Calculated change in volume per atom and distance to the site's neighbours for point defects in crystals that contain indium

The values in the table were obtained from PBE+D3 calculations in CP2K 2026.2 and cover the change in volume per atom and distance to the site's neighbours of 12 point defects in crystals that contain indium.

```
crystal     crystal structure                                           defect  change in volume (%)  mean distance to neighbours (Å)
AlInSbAs                  R3m                       Ge-doped, cell of 28 atoms                -0.552                             2.56
GaInAs2                   R3m   25% Zn, −1% biaxial strain in the (0001) plane                -1.818                             2.46
GaIn2P3                  P3m1                       Ge-doped, cell of 24 atoms                -0.764                             2.42
AlIn2Sb2As               Imm2  10% Se, −4.5% biaxial strain in the (001) plane                 0.447                             2.75
Ga2InAs2P                P3m1                                           25% Si                -0.693                             2.41
La3In8Pb                 Pmmm                                         6.25% Cd                -0.303                             3.35
GaIn2Sb3                 Imm2                       Sn-doped, cell of 30 atoms                 2.004                             2.88
AlGaIn2Sb4                 Cm                       Ge-doped, cell of 32 atoms                 0.683                             2.76
In4PN3                  P-43m                       Te-doped, cell of 32 atoms                 2.450                             2.72
GaIn2As3                 P3m1                                         16.7% Te                 6.431                             2.92
In8P3N5                  P3m1                                          11.1% S                 0.086                             2.57
InTe                      R3m                        P-doped, cell of 28 atoms                -2.799                             2.56
```

La3In8Pb with 6.25% Cd gave the largest distance to the site's neighbours of all the crystals listed (3.35 Å), and Ga2InAs2P with 25% Si gave the smallest distance to the site's neighbours (2.41 Å). On the whole, the distance to the site's neighbours was larger where the change in volume per atom was larger, although the tendency was not strict. Te-doped In4PN3 did not follow this tendency. Its change in volume per atom was larger than that of La3In8Pb with 6.25% Cd (2.450 % against -0.303 %), yet its distance to the site's neighbours was smaller, at 2.72 Å against 3.35 Å. Another exception was found for Ga2InAs2P with 25% Si and P-doped InTe. Although the change in volume per atom of Ga2InAs2P with 25% Si was larger (-0.693 %, compared with -2.799 % for P-doped InTe), its distance to the site's neighbours of 2.41 Å was smaller than the 2.56 Å of P-doped InTe. We compared the 4 crystals that contain phosphorus with the rest: their mean distance to the site's neighbours was 2.53 Å, compared with 2.78 Å for the others.